### Summary of Debye temperature, longitudinal speed of sound and volume per atom across crystals that contain vanadium

I've put the Debye temperature, longitudinal speed of sound and volume per atom of 11 crystals that contain vanadium into the table below. The figures come from r2SCAN calculations run in the unnamed plane-wave code.

| crystal | structure | elastic Debye temperature (K) | longitudinal speed of sound (km/s) | volume per atom (Å³) |
|---|---|---|---|---|
| Ta2VB6 | R-3m | 752.66 | 7.7 | 8.7 |
| VCo2Si2 | I4/mmm | 544.90 | 7.2 | 12.1 |
| K2TaVO6 | Fm-3m | 679.07 | 8.0 | 11.8 |
| TaV2N3 | R32 | 802.38 | 8.5 | 9.3 |
| VPdPt | Pmmn | 370.96 | 5.2 | 14.3 |
| V6GeSn | Pm-3 | 176.93 | 5.2 | 14.2 |
| Nb3V3CoRh | R3 | 456.91 | 6.4 | 14.8 |
| Ta2V2Si4As3P | I4mm | 504.04 | 6.4 | 14.9 |
| VWSi4 | Cmmm | 680.80 | 7.8 | 13.0 |
| V2FeW | Heusler | 471.61 | 6.1 | 13.0 |
| TiVO4 | Pmn2_1 | 507.30 | 5.9 | 11.0 |

Ta2V2Si4As3P has the largest volume per atom in the table, at 14.9 Å³, and Ta2VB6 the smallest, at 8.7 Å³. Broadly, the larger the volume per atom, the lower the Debye temperature, though the rule is not strict. There are exceptions, such as Ta2V2Si4As3P compared with V6GeSn. The volume per atom is larger for Ta2V2Si4As3P, at 14.9 Å³ rather than 14.2 Å³, and yet the Debye temperature is higher, at 504.04 K rather than 176.93 K. The mean volume per atom is 11.2 Å³ for the 4 crystals that contain tantalum and 13.2 Å³ for all the others.